# Computed outward shift of the neighbours and maximum atomic spin moment for point defects in crystals that contain sulfur

For 8 point defects in crystals that contain sulfur we calculated the outward shift of the neighbours and maximum atomic spin moment with r2SCAN+rVV10, using VASP. The results are collected in the table below.

\begin{tabular}{lrrrr}
\hline
crystal & crystal structure & defect & mean outward shift of neighbours (Å) & max. spin moment of an atom (μB) \\
\hline
NiPS3 & C2/m & S-on-Ni antisite, cell of 30 atoms & 0.195 & 1.353 \\
Mo2TeSe2S & P3m1 & Mo vacancy (next to 3 S and 3 Se), cell of 23 atoms & 0.028 & 0.301 \\
WSeS & P-6m2 & W-on-S antisite, cell of 24 atoms & -0.070 & 1.504 \\
SnSeS & P3m1 & Se vacancy (site 1 of 2), cell of 23 atoms & 0.015 & 0.000 \\
MoS2 & P6\_3/mmc & Mo-on-S antisite, cell of 24 atoms & -0.041 & 2.032 \\
MnC2S2N2 & P-1 & N-on-C antisite, cell of 28 atoms & 0.151 & 4.410 \\
W3MoS8 & Pmm2 & Mo-on-S antisite (site 2 of 4), cell of 24 atoms & -0.040 & 1.935 \\
Mo2TeS3 & P3m1 & Mo-on-Te antisite, cell of 24 atoms & -0.047 & 1.854 \\
\hline
\end{tabular}

Of the crystals listed, the S-on-Ni antisite in NiPS3 has the largest outward shift of the neighbours (0.195 Å) and the W-on-S antisite in WSeS has the smallest outward shift of the neighbours (-0.070 Å). In this table, maximum atomic spin moment and outward shift of the neighbours show no clear relation to each other. Averaged over the 4 crystals that contain molybdenum, the outward shift of the neighbours is -0.025 Å, compared with 0.073 Å for the remaining crystals.